Results for point defects in crystals that contain magnesium: maximum shift of a host atom, defect formation energy, outward shift of the neighbours and gap between filled and empty levels

Calculated values of maximum shift of a host atom, defect formation energy, outward shift of the neighbours and gap between filled and empty levels for 12 point defects in crystals that contain magnesium are given below. All runs used r2SCAN+D4 in the unnamed code.

| crystal | crystal structure | defect | max. shift of a host atom (Å) | defect formation energy (eV) | mean outward shift of neighbours (Å) | gap between filled and empty levels (eV) |
|---|---|---|---|---|---|---|
| MgCdSe2 | R3m | Se vacancy (next to 3 Cd and 1 Mg), cell of 27 atoms | 0.6 | 3.118 | -0.34 | 2.146 |
| MgZn3Cd2O6 | Cm | O vacancy (site 1 of 6), cell of 35 atoms | 0.3 | 2.644 | -0.17 | 1.847 |
| MgZnSiO4 | Imma | O vacancy (next to 1 Mg, 1 Si and 2 Zn), cell of 27 atoms | 0.3 | 5.723 | -0.13 | 1.799 |
| MgIn2O4 | spinel | O vacancy, cell of 27 atoms | 0.3 | 4.921 | 0.00 | 1.387 |
| Mg2Zn5O7 | R3m | O vacancy (site 6 of 7), cell of 41 atoms | 0.2 | 4.793 | -0.14 | 1.228 |
| MgZnCdTe3 | P3m1 | Zn-on-Cd antisite, cell of 24 atoms | 0.2 | -0.007 | -0.14 | 1.631 |
| MgZnO2 | R-3m | Zn vacancy, cell of 31 atoms | 0.1 | 5.527 | 0.10 | 0.000 |
| MgCdS2 | P3m1 | Cd vacancy, cell of 35 atoms | 0.1 | 4.812 | -0.07 | 0.000 |
| Mg3ZnO4 | Cmmm | Zn vacancy, cell of 31 atoms | 0.1 | 5.965 | 0.11 | 0.000 |
| MgZnCdO3 | P3m1 | Cd vacancy, cell of 23 atoms | 0.1 | 4.333 | 0.10 | 0.000 |
| MgCd5S6 | P3m1 | Cd vacancy (site 3 of 5), cell of 47 atoms | 0.1 | 4.641 | -0.05 | 0.000 |
| Mg3Zn2O5 | R-3m | O vacancy (next to 6 Mg), cell of 39 atoms | 0.0 | 7.488 | 0.01 | 0.812 |

In most cases, a crystal with a larger maximum shift of a host atom also showed a larger gap between filled and empty levels. The Zn vacancy in MgZnO2 and the O vacancy in Mg3Zn2O5 were one exception. Although the Zn vacancy in MgZnO2 had the larger maximum shift of a host atom (0.1 Å, against 0.0 Å for the O vacancy in Mg3Zn2O5), its gap between filled and empty levels of 0.000 eV was smaller than the 0.812 eV of the O vacancy in Mg3Zn2O5.